Formation energy and band gap computed for crystals that contain lead

This file covers 17 crystals that contain lead. Their formation energy and band gap are results of calculations with rev-vdW-DF2 in VASP 6.6.1, not measured values. Mean atomic masses are derived from the formulas and do not depend on the calculations.

| crystal | mean atomic mass (u) | formation energy (eV/atom) | band gap (eV) |
|---|---|---|---|
| PbTiO3 (cubic perovskite) | 60.6 | -2.5336 | 1.626 |
| SnPbI2F2 (P4mm) | 103.0 | -1.6517 | 1.573 |
| ScTaPb2O6 (Pmm2) | 73.6 | -2.5558 | 2.555 |
| Pb8SeS7 (Fmm2) | 122.6 | -0.6114 | 1.026 |
| NbSnPbC (P3m1) | 107.7 | 0.2944 | 0.000 |
| PbSnS2 (P-1) | 97.5 | -0.6202 | 1.158 |
| InPbH2N (P-6m2) | 67.6 | 0.5693 | 0.000 |
| CrPb2N2 (I4/mmm) | 98.9 | 0.5312 | 0.000 |
| GePbBr6 (P312) | 94.9 | -0.8209 | 0.759 |
| Zr3Ge2Pb3C4 (P3m1) | 90.7 | 0.4999 | 0.000 |
| SnPbTe2 (Pmn2_1) | 145.3 | -0.3498 | 0.387 |
| La4Sn3PbO4 (I4mm) | 98.6 | -2.3270 | 0.000 |
| PbCSNCl (P2_1/m) | 60.1 | -0.3966 | 2.772 |
| Hf3Ge2Pb3C4 (P3m1) | 112.5 | 0.5098 | 0.000 |
| NiPb3Te4 (R3m) | 148.8 | -0.0957 | 0.000 |
| Pb4As2Te2S5 (R-3m) | 107.2 | -0.4295 | 0.194 |
| GePbH8 (Amm2) | 28.8 | 0.2313 | 0.000 |

Crystals with a larger band gap tend to have a lower formation energy, although the relation is not strict. The tendency does not hold for PbCSNCl and La4Sn3PbO4. Although the band gap of PbCSNCl is larger (2.772 eV compared with 0.000 eV), its formation energy, -0.3966 eV/atom, is higher than that of La4Sn3PbO4, -2.3270 eV/atom. The formation energy ranges from -2.5558 eV/atom for ScTaPb2O6 to 0.5693 eV/atom for InPbH2N.

Users should be aware that some crystals in this set exist only on paper, and that calculations of this kind do not show whether every crystal can be made.